## Calculated surface energy and mean nearest-neighbour distance of films with (100) faces

To get a feel for how such data can be read, we start from a table of 7 films with (100) faces. Their surface energy and mean nearest-neighbour distance were calculated with MACE-MPA-0 in MACE 0.3.16.

```
crystal          crystal structure    film  surface energy (J/m²)  mean nearest-neighbour distance (Å)
Cd5TeSe2S2(100)              I-4m2   6.5 Å                  0.284                               2.6068
Zr2Ti2NbN5(100)               C2/m  17.9 Å                  2.401                               2.1308
Pb3Te2S(100)                I4/mmm   8.9 Å                  0.141                               2.9609
WMo3N2(100)                   Imm2   6.3 Å                  2.064                               2.0868
GaAlN2(100)                 Pca2_1   8.2 Å                  1.737                               1.8525
LiInO2(100)               I4_1/amd  10.8 Å                  0.698                               2.1767
Al4CuRu(100)                  I422  11.9 Å                  1.590                               2.5115
```

There is a clear inverse trend between the surface energy and the mean nearest-neighbour distance. On the whole, the crystals with a higher surface energy show a smaller mean nearest-neighbour distance. We should not expect the rule to hold for every pair. For Zr2Ti2NbN5(100) and GaAlN2(100), the surface energy values are 2.401 J/m² and 1.737 J/m², so Zr2Ti2NbN5(100) has the higher one, but the mean nearest-neighbour distance values are 2.1308 Å and 1.8525 Å, and the mean nearest-neighbour distance of Zr2Ti2NbN5(100) is larger. Of all the crystals listed, Zr2Ti2NbN5(100) has the highest surface energy (2.401 J/m²) and Pb3Te2S(100) the lowest (0.141 J/m²). If we separate the crystals that contain nitrogen from the others, we find a mean surface energy of 2.067 J/m² for these 3 and 0.678 J/m² for the remaining ones.